This table lists 13 films that contain indium with their mean nearest-neighbour distance, surface energy and work function. All values were calculated with PBE in the unnamed plane-wave code.

```
crystal             crystal structure    film  mean nearest-neighbour distance (Å)  surface energy (J/m²)  work function (eV)
ZrTiInN(11-20)                  P-6m2   4.8 Å                                2.286                  1.560                3.59
ScNbInC(10-10)                 P6_3mc   5.6 Å                                2.399                  1.876                4.04
Mn3Ga2InNi6(10-10)              P-3m1   7.2 Å                                2.436                  1.639                4.40
Ta4InTe4Se4(001)                F-43m   5.6 Å                                2.640                  0.278                4.53
InPd2Sb(100)                     Pmma   7.9 Å                                2.710                  0.498                4.41
InMo3Te3(0001)                 P6_3/m   4.6 Å                                2.731                  0.750                4.56
GaIn4Bi3As2(100)                I-4m2   6.9 Å                                2.769                  0.308                4.23
In4CuAg(100)                     I422  10.3 Å                                2.778                  0.512                3.87
In2Au(110)               antifluorite   7.1 Å                                2.877                  0.503                4.03
In3Ag5(11-20)                   P-3m1   7.8 Å                                2.890                  0.473                4.07
InAg3(111)                 Cu3Au type   9.8 Å                                2.968                  0.584                4.36
InSb(100)                       I-4m2  14.9 Å                                3.046                  0.339                4.32
AlIn6(100)                       C2/m  17.5 Å                                3.152                  0.316                3.87
```

Between work function and mean nearest-neighbour distance there is no evident trend across the listed crystals. The largest work function in the table belongs to InMo3Te3(0001), at 4.56 eV, and the smallest to ZrTiInN(11-20), at 3.59 eV.